**Calculated transverse speed of sound, longitudinal speed of sound and formation energy of crystals of space group C2/m**

We calculated the transverse speed of sound, longitudinal speed of sound and formation energy for 11 crystals of space group C2/m with MACE-MPA-0 in MACE 0.3.16. The results are given in the table.

```
crystal	transverse speed of sound (km/s)	longitudinal speed of sound (km/s)	formation energy (eV/atom)
Sr2LaTaAs4	2.36	4.12	-0.9659
BaMg2Hg3O6	1.86	3.74	-1.6226
Ta2NbMoC4	4.10	7.36	-0.4388
Co5Pd2	2.86	5.45	0.0537
TlAg3Se2	1.07	2.37	-0.1855
W2MoSi6	4.73	7.96	-0.4136
Mn2ZnNi4Ge	2.63	5.37	-0.2237
Ta4VCr2N7	2.27	5.15	-0.8520
Mg2ZnCdO4	3.46	6.44	-1.9894
Ta5WN6	3.23	6.35	-0.8699
TiTaAl2	3.05	5.80	-0.3278
```

In this set, the transverse speed of sound ranged from 1.07 km/s for TlAg3Se2 to 4.73 km/s for W2MoSi6. When the crystals were compared by longitudinal speed of sound and by transverse speed of sound, a higher longitudinal speed of sound was mostly matched by a higher transverse speed of sound. For Ta4VCr2N7 compared with Sr2LaTaAs4, the tendency was reversed. The longitudinal speed of sound was 5.15 km/s against 4.12 km/s, while the transverse speed of sound was 2.27 km/s against 2.36 km/s, so Ta4VCr2N7 had the higher longitudinal speed of sound and still the lower transverse speed of sound.